Here are minimum optical phonon frequency, maximum zone-centre phonon frequency without LO shift and density for 7 crystals of space group R3m that contain fluorine. None of these are measured. They were calculated with SevenNet-l3i5+D3(BJ) in SevenNet.

| crystal | min. optical phonon at Γ (cm⁻¹) | max. phonon at Γ, no LO shift (cm⁻¹) | density (g/cm³) |
|---|---|---|---|
| YAgI2F2 | −58.5 | 529.0 | 5.29 |
| LiCd5O3F5 | 42.6 | 574.4 | 5.51 |
| LiScH2F2 | −202.5 | 1378.0 | 2.45 |
| LiYI2F2 | −35.2 | 522.6 | 4.43 |
| KYI2F2 | 35.6 | 464.3 | 4.26 |
| LiLaH2F2 | −92.7 | 1295.3 | 4.16 |
| RbLiBrF | −69.0 | 309.9 | 3.65 |

The density ranges from 2.45 g/cm³ for LiScH2F2 to 5.51 g/cm³ for LiCd5O3F5. Density and minimum optical phonon frequency tend to go together. Where the density is higher, the minimum optical phonon frequency is usually higher too. Compare YAgI2F2 with KYI2F2. YAgI2F2 has the higher density: 5.29 g/cm³ against 4.26 g/cm³. Its minimum optical phonon frequency is lower, though: −58.5 cm⁻¹ against 35.6 cm⁻¹. In this table, imaginary phonon frequencies are written as negative numbers. If any are present, the structure is not stable in this form.